Films with (010) faces that contain sulfur: minimum direct gap, electron affinity and ionisation energy

This table covers 11 films with (010) faces that contain sulfur. Their minimum direct gap, electron affinity and ionisation energy were calculated with PBE using CP2K. The geometries used here come from an earlier relaxation with PBEsol.

| crystal | crystal structure | film | minimum direct gap (eV) | electron affinity (eV) | ionisation energy (eV) |
|---|---|---|---|---|---|
| ZrTiS4(010) | P2_1/m | 5.5 Å | 0.6 | 5.7 | 6.19 |
| Pt2TeSe2S(010) | Cm | 3.8 Å | 0.6 | 4.1 | 4.64 |
| PdS2(010) | Pbca | 5.6 Å | 0.8 | 4.8 | 5.52 |
| GaBSO2(010) | Ima2 | 13.5 Å | 1.2 | 5.0 | 6.22 |
| Ag2GeS3(010) | Cmc2_1 | 6.9 Å | 1.3 | 4.5 | 5.76 |
| AlAuS3(010) | Cc | 5.6 Å | 1.4 | 5.1 | 6.20 |
| CuAgS(010) | Pnma | 7.9 Å | 1.6 | 4.0 | 5.47 |
| Zn2SO(010) | Cm | 15.6 Å | 1.8 | 4.3 | 6.10 |
| Mg2SnS3(010) | Immm | 11.0 Å | 2.1 | 3.0 | 4.66 |
| Cs2HfS3(010) | P2_1/m | 7.7 Å | 2.6 | 1.7 | 4.29 |
| BaCSNCl(010) | P2_1/m | 6.9 Å | 3.9 | 1.6 | 5.39 |

Crystals with a larger electron affinity tend to have a smaller minimum direct gap. Against the trend, AlAuS3(010) combines a larger electron affinity than Pt2TeSe2S(010) (5.1 eV versus 4.1 eV) with a larger minimum direct gap (1.4 eV versus 0.6 eV).